### Computed maximum zone-centre phonon frequency without LO shift and band gap for crystals of space group R3m

Calculations with PBEsol, carried out in VASP, provide the maximum zone-centre phonon frequency without LO shift and band gap of the 12 crystals of space group R3m listed below.

| crystal | max. phonon at Γ, no LO shift (cm⁻¹) | band gap (eV) |
|---|---|---|
| AlTlSeS | 361.9 | 0.0 |
| Au2IBr | 153.5 | 0.0 |
| Hg5Te2Se3 | 169.3 | 0.0 |
| VMoC | 697.3 | 0.0 |
| Zn3Cd2Te2S3 | 321.8 | 0.0 |
| TiCdAsP | 428.5 | 0.6 |
| ZrHfPb2O6 | 805.0 | 3.0 |
| B5Sb2AsP2 | 775.1 | 0.3 |
| Al2Ga3SbAs4 | 370.9 | 0.0 |
| Al3In2SbAs4 | 364.6 | 0.3 |
| HgZnTe2 | 173.5 | 0.0 |
| GaAsO3 | 746.1 | 2.6 |

The maximum zone-centre phonon frequency without LO shift ranges from 153.5 cm⁻¹ for Au2IBr to 805.0 cm⁻¹ for ZrHfPb2O6. As a rule, though not without exceptions, the crystals with the higher maximum zone-centre phonon frequency without LO shift are also those with the larger band gap. This does not hold for VMoC and Al3In2SbAs4. The maximum zone-centre phonon frequency without LO shift is 697.3 cm⁻¹ for VMoC and 364.6 cm⁻¹ for Al3In2SbAs4, whereas the band gap is 0.0 eV for VMoC and 0.3 eV for Al3In2SbAs4, so that the band gap of VMoC is smaller.